The table lists pair interaction energy and maximum gap near the Fermi level for 6 point defects in crystals that contain nitrogen. I calculated every value with PBEsol, running VASP 6.6.1.

\begin{tabular}{lrrrr}
\hline
crystal & crystal structure & defect & pair interaction energy, negative for attraction (eV) & max. gap near the Fermi level (eV) \\
\hline
MgGeN2 & Pna2\_1 & middle pair of S dopants, cell of 32 atoms & -0.5 & 2.301 \\
Si3Ge3N8 & R3 & middle pair of Se dopants, cell of 28 atoms & -2.7 & 0.673 \\
GaAl3N4 & P-43m & close pair of Si dopants, cell of 32 atoms & -4.0 & 0.657 \\
Si3N4 & P31c & middle pair of C dopants, cell of 28 atoms & -0.2 & 2.932 \\
Y2Sc2InN5 & R3m & close pair of Si dopants, cell of 30 atoms & -3.4 & 0.237 \\
Si2N2O & Cmc2\_1 & close pair of Nb dopants, cell of 40 atoms & -1.2 & 2.104 \\
\hline
\end{tabular}

Of all the crystals here, Si3N4 (middle pair of C dopants) has the highest pair interaction energy (-0.2 eV) and GaAl3N4 (close pair of Si dopants) the lowest (-4.0 eV). There is a tendency for a larger maximum gap near the Fermi level to come with a higher pair interaction energy. GaAl3N4 (close pair of Si dopants) and Y2Sc2InN5 (close pair of Si dopants) go the other way. The maximum gap near the Fermi level is 0.657 eV for GaAl3N4 (close pair of Si dopants) and 0.237 eV for Y2Sc2InN5 (close pair of Si dopants), so larger for GaAl3N4 (close pair of Si dopants), but the pair interaction energy of GaAl3N4 (close pair of Si dopants) is lower, -4.0 eV against -3.4 eV.